I ran MACE-MPA-0 calculations in MACE 0.3.16 for 16 crystals that contain tantalum. The table gives the resulting density and mean nearest-neighbour distance for each of them.

```
crystal      structure  density (g/cm³)  mean nearest-neighbour distance (Å)
TaNbV2O8            Pm              6.0                               1.9293
ZrHfTa2O8        P-4m2              9.5                               2.0559
TiTa3C4           C2/m             12.1                               2.2042
NaTaO3          P4/mbm              6.8                               2.1080
TaNb2CN2          Amm2             10.1                               2.2345
HfTaN2           P-3m1             14.1                               2.2567
TaNb2VO10           Pm              4.9                               1.8518
TaAl            P4/mmm             10.4                               2.8190
TaW             P2_1/m             17.8                               2.7787
Ta3Re7            P3m1             19.0                               2.7479
TaSn       zinc blende              8.1                               2.7104
YTaO4             P2_1              7.5                               2.0443
Ta3Nb3Ga4         Amm2             10.8                               2.5751
TaW3C2N2          Pmm2             15.7                               2.1769
TaW5              Cmmm             18.6                               2.7480
TaMoB4            Pmmm              9.8                               1.9865
```

The largest mean nearest-neighbour distance in the table belongs to TaAl (2.8190 Å), the smallest to TaNb2VO10 (1.8518 Å). I see a tendency for density and mean nearest-neighbour distance to go up together, with some exceptions. Not every pair fits. The mean nearest-neighbour distance of TaW3C2N2 is smaller than that of TaSn (2.1769 Å against 2.7104 Å), although the density of TaW3C2N2 is higher (15.7 g/cm³ against 8.1 g/cm³). I also find an exception in HfTaN2 and TaAl. With a higher density than TaAl (14.1 g/cm³ versus 10.4 g/cm³), HfTaN2 still has a smaller mean nearest-neighbour distance, 2.2567 Å versus 2.8190 Å.